The band gap and electron affinity shown here for 6 films with (0001) faces were not measured but calculated, with HSE06+D3(BJ) as implemented in VASP. Before these calculations, the structures were relaxed with PBEsol.

| crystal | crystal structure | film | band gap (eV) | electron affinity (eV) |
|---|---|---|---|---|
| In2O3(0001) | P3_121 | 9.8 Å | 1.78 | 6.18 |
| SiO2(0001) | P3_121 | 12.7 Å | 5.55 | 4.04 |
| SnO2(0001) | P3_121 | 10.4 Å | 3.38 | 5.16 |
| Gd2O3(0001) | P-3m1 | 17.5 Å | 5.28 | 1.68 |
| In2S3(0001) | R-3c | 5.9 Å | 2.36 | 4.13 |
| Te(0001) | P3_121 | 5.9 Å | 0.88 | 4.73 |

In most cases, a larger electron affinity was accompanied by a smaller band gap. An exception to this tendency was In2O3(0001): its electron affinity was larger than that of Te(0001) (6.18 eV against 4.73 eV), yet its band gap was larger (1.78 eV against 0.88 eV). The largest electron affinity in the table was found for In2O3(0001) (6.18 eV), the smallest for Gd2O3(0001) (1.68 eV).